Minimum direct gap, effective hole mass and effective electron mass for a set of crystals that contain oxygen

The following table gathers 7 crystals that contain oxygen, together with their minimum direct gap, effective hole mass and effective electron mass as calculated at the BLYP level in SIESTA. The crystal structures used here had been relaxed beforehand with r2SCAN. Only the mean atomic mass stands apart here, as it is obtained from the formula and not from the calculations.

```
crystal    structure  minimum direct gap (eV)  mean atomic mass (u)  hole mass (mₑ)  electron mass (mₑ)
Ca2HfO4         Pbam                    3.928                  46.1           1.496                 0.7
SiGeO4         P-3m1                    3.708                  27.5           1.880                 0.5
TiSiO4         P-3m1                    3.264                  23.3           1.125                 1.2
Ca2GeO4         Pbam                    3.018                  31.0           1.984                 0.4
SnSiO4         P-3m1                    1.611                  35.1           2.173                 0.4
MgZnCdO3      P2_1/m                    1.337                  41.7           0.914                 0.2
HfSi2PbO8       Imm2                    1.306                  47.5           1.771                 0.3
```

On the whole, the effective electron mass rises along with the minimum direct gap: where the minimum direct gap is larger, the effective electron mass is usually larger too. Not every pair follows the trend. Compare Ca2HfO4 and TiSiO4: the minimum direct gap is 3.928 eV for Ca2HfO4 and 3.264 eV for TiSiO4, while the effective electron mass is 0.7 mₑ and 1.2 mₑ, so here the effective electron mass is smaller for the crystal whose minimum direct gap is larger. The minimum direct gap ranges from 1.306 eV for HfSi2PbO8 up to 3.928 eV for Ca2HfO4.